**Table of Young's modulus, elastic constant C44, elastic constant C11 and formation energy for crystals that contain nickel**

The following table gives Young's modulus, elastic constant C44, elastic constant C11 and formation energy for 10 crystals that contain nickel. The values were obtained with PET-OMat-S, as implemented in UPET 0.3.1.

```json
[
  {"crystal": "TaNi6W (P-6m2)", "Young's modulus (GPa)": 248.02, "C44 (GPa)": 75.0, "C11 (GPa)": 388, "formation energy (eV/atom)": -0.1828},
  {"crystal": "FeNi2Ir (P-3m1)", "Young's modulus (GPa)": 234.04, "C44 (GPa)": 74.4, "C11 (GPa)": 355, "formation energy (eV/atom)": 0.0355},
  {"crystal": "MnNi2Pt (R-3m)", "Young's modulus (GPa)": 182.54, "C44 (GPa)": 60.3, "C11 (GPa)": 265, "formation energy (eV/atom)": -0.0217},
  {"crystal": "ZrNiGe (half-Heusler)", "Young's modulus (GPa)": 194.19, "C44 (GPa)": 72.7, "C11 (GPa)": 250, "formation energy (eV/atom)": -0.7703},
  {"crystal": "AlNi3 (Cu3Au type)", "Young's modulus (GPa)": 218.81, "C44 (GPa)": 126.7, "C11 (GPa)": 246, "formation energy (eV/atom)": -0.4329},
  {"crystal": "TiTaAl3Ni3 (R3m)", "Young's modulus (GPa)": 129.00, "C44 (GPa)": 46.2, "C11 (GPa)": 221, "formation energy (eV/atom)": -0.4082},
  {"crystal": "LaNiPtSi2 (I4mm)", "Young's modulus (GPa)": 113.05, "C44 (GPa)": 67.3, "C11 (GPa)": 192, "formation energy (eV/atom)": -0.8778},
  {"crystal": "Co2NiCu4Ir (P4/mmm)", "Young's modulus (GPa)": 121.74, "C44 (GPa)": 135.2, "C11 (GPa)": 183, "formation energy (eV/atom)": 0.2185},
  {"crystal": "MnAlNiPd (P4mm)", "Young's modulus (GPa)": 125.64, "C44 (GPa)": 91.5, "C11 (GPa)": 175, "formation energy (eV/atom)": -0.4545},
  {"crystal": "Al2NiAg (Heusler)", "Young's modulus (GPa)": 96.70, "C44 (GPa)": 61.0, "C11 (GPa)": 148, "formation energy (eV/atom)": -0.2624}
]
```

In this set, Al2NiAg has the lowest Young's modulus, 96.70 GPa, and TaNi6W the highest, 248.02 GPa. The Young's modulus and the elastic constant C11 tend to rise together: a higher Young's modulus usually comes with a higher elastic constant C11. AlNi3 and MnNi2Pt run against this tendency. The Young's modulus is 218.81 GPa for AlNi3 and 182.54 GPa for MnNi2Pt, but the elastic constant C11 of AlNi3, 246 GPa, is lower than that of MnNi2Pt, 265 GPa.